We report the calculated formation energy and minimum direct gap of 20 crystals of four elements. All values come from PBE runs in VASP 6.6.1.

| crystal | structure | formation energy (eV/atom) | minimum direct gap (eV) |
|---|---|---|---|
| BaSrHf2O6 | Imm2 | −3.38 | 3.875 |
| Y2ScInO6 | R3 | −3.05 | 3.812 |
| LaLu2YO6 | Pm | −3.45 | 3.537 |
| SrZr2PbO6 | I-42m | −2.90 | 3.414 |
| LaAl2BO6 | R32 | −2.58 | 3.084 |
| La2YSc3O9 | P-3m1 | −3.26 | 2.712 |
| ScPb2AsO6 | Imm2 | −1.77 | 2.582 |
| Cs4TiGeCl12 | R-3m | −1.67 | 2.280 |
| La2TiPbO6 | R-3 | −2.82 | 2.230 |
| KPb2IO6 | Fm-3m | −0.84 | 2.199 |
| Mg5ZnSe5S | Pm | −1.17 | 2.176 |
| MgZn2GeO4 | Cm | −1.59 | 1.940 |
| K2SrSnCl6 | P4/mmm | −1.79 | 1.723 |
| La2TiSnO6 | R-3 | −2.81 | 1.382 |
| Cs2Pb2I3Cl3 | Pmmm | −1.32 | 1.353 |
| Sr4VAlO8 | C2/m | −2.83 | 1.325 |
| Al2Ga2PN3 | Fmm2 | −0.65 | 1.171 |
| AlGa3In2N6 | P3m1 | −0.35 | 0.465 |
| AlGa2SbP2 | I-4m2 | −0.34 | 0.444 |
| Ga2In3BN6 | P3m1 | 0.04 | 0.146 |

At the extremes of formation energy lie Ga2In3BN6, with 0.04 eV/atom, and LaLu2YO6, with −3.45 eV/atom. A higher formation energy mostly goes with a smaller minimum direct gap. Cs4TiGeCl12 departs from this trend: its formation energy of −1.67 eV/atom exceeds the −2.83 eV/atom of Sr4VAlO8, yet its minimum direct gap of 2.280 eV is larger than the 1.325 eV of Sr4VAlO8. A mean formation energy of −0.33 eV/atom is found for the 4 crystals that contain gallium, against −2.33 eV/atom for all others. These results say nothing about the synthesis of the crystals, and several of them exist only as computed structures.